Crystals that contain arsenic: bulk modulus and longitudinal speed of sound

The table lists the bulk modulus and longitudinal speed of sound of 8 crystals that contain arsenic, calculated with PET-OMat-S in UPET 0.3.1.

```
crystal            bulk modulus (GPa)  longitudinal speed of sound (km/s)
Al6Sb2As3P (C2)                    62                               5.467
FeAs4 (C2/c)                       95                               5.301
Ga3In2As3P2 (Cm)                   59                               4.647
ZnSiSbAs (C2)                      55                               4.550
Al2GaInSb3As (Pm)                  48                               4.206
GaIn3As4 (P-43m)                   51                               4.060
Ge2SnPbAs2P2 (Cm)                  47                               3.442
Hg2As3I (C2/c)                     30                               2.521
```

- At 95 GPa, the bulk modulus of FeAs4 is the highest in the table. At 30 GPa, that of Hg2As3I is the lowest.
- As a rule, where the bulk modulus is higher, the longitudinal speed of sound is higher too.
- FeAs4 and Al6Sb2As3P run against this: FeAs4 has the higher bulk modulus (95 GPa against 62 GPa), yet its longitudinal speed of sound is lower (5.301 km/s against 5.467 km/s).